## Crystals of space group R-3m compared by Poisson's ratio, elastic constant C11 and density

Here we look at 11 crystals of space group R-3m. For each one, the Poisson's ratio, elastic constant C11 and density were computed with PET-OMAD-S, using UPET, and the results are collected in the table.

```
crystal   Poisson's ratio  C11 (GPa)  density (g/cm³)
Sb                   0.23         83             6.79
NbAuN2               0.37        293            10.14
Ag2Bi                0.38         94            10.96
Al2CS                0.19        360             3.39
Cd2TeS               0.34         89             6.87
Ni3Pb2O2             0.28        130             9.50
Pd5Pt3               0.40        322            15.82
Ca2AsCl              0.22         74             3.09
Ta2Nb3P5             0.33        247             8.26
TiTaGe2              0.31        211             9.07
Ge2B13               0.24        331             3.39
```

Of all the crystals listed, Pd5Pt3 has the highest Poisson's ratio and Al2CS the lowest Poisson's ratio, with 0.40 and 0.19. As a rough rule, crystals with a higher density also tend to have a higher Poisson's ratio. Not every pair follows this rule. Ni3Pb2O2 has a higher density than Cd2TeS (9.50 g/cm³ against 6.87 g/cm³), yet its Poisson's ratio is lower: 0.28 against 0.34. A close match in density does not mean a close match in Poisson's ratio. With 6.79 g/cm³ and 6.87 g/cm³, Sb and Cd2TeS are nearly equal in density, yet their Poisson's ratio is 0.23 and 0.34.